We calculated the band gap, ionisation energy and electron affinity of 7 sheets that contain tellurium with rSCAN, using VASP, and the results are listed below. The geometries come from an earlier relaxation with PBE+D3(BJ).

| crystal | form | band gap (eV) | ionisation energy (eV) | electron affinity (eV) |
|---|---|---|---|---|
| Bi4Te2Se3S | 2 layers | 0.6 | 5.471 | 4.855 |
| MnBi2Te4 | 2 layers | 0.8 | 4.760 | 3.994 |
| Bi2Te2Se | parallel, Te over Bi | 0.8 | 5.335 | 4.490 |
| Bi2Te3 | parallel, Te over Bi | 0.9 | 5.232 | 4.294 |
| Sb2Te3 | single layer | 1.0 | 5.048 | 4.096 |
| BiSbTe2Se | single layer | 1.0 | 5.314 | 4.315 |
| CuTeBr | 2 layers | 1.1 | 5.358 | 4.293 |

- If you compare pairs of crystals, the one with the larger electron affinity mostly also has the higher ionisation energy.
- The tendency does not hold for BiSbTe2Se and CuTeBr. The electron affinity of BiSbTe2Se is 4.315 eV and that of CuTeBr is 4.293 eV, but the ionisation energy of BiSbTe2Se (5.314 eV) is lower than that of CuTeBr (5.358 eV).
- Among these crystals, Bi4Te2Se3S has the highest ionisation energy (5.471 eV) and MnBi2Te4 the lowest (4.760 eV).